**Band gap and formation energy of crystals of space group P-31c**

Using SIESTA with PBE, we calculated the band gap and formation energy for 7 crystals of space group P-31c. The table shows what came out. Note for the mean atomic mass: it comes from the formula alone, not from the calculations.

```
crystal    band gap (eV)  formation energy (eV/atom)  mean atomic mass (u)
Au5HgSbO6           0.00                      -0.272                 107.9
Ag5HgSbO6           0.00                      -0.496                  73.7
Cu5HgSbO6           0.00                      -0.587                  56.6
SrLiAlF6            7.28                      -3.796                  26.2
LiZnAlF6            5.82                      -3.205                  23.7
CaLiAlF6            7.60                      -3.781                  20.9
LiMgAlF6            7.47                      -3.599                  19.1
```

Crystals with a higher mean atomic mass mostly have a smaller band gap. SrLiAlF6 and LiZnAlF6 go against this. Although SrLiAlF6 has the higher mean atomic mass of the two, 26.2 u against 23.7 u, its band gap is larger, 7.28 eV against 5.82 eV. Taking only the 3 crystals that contain oxygen, we get a mean band gap of 0.00 eV. The other crystals give 7.04 eV.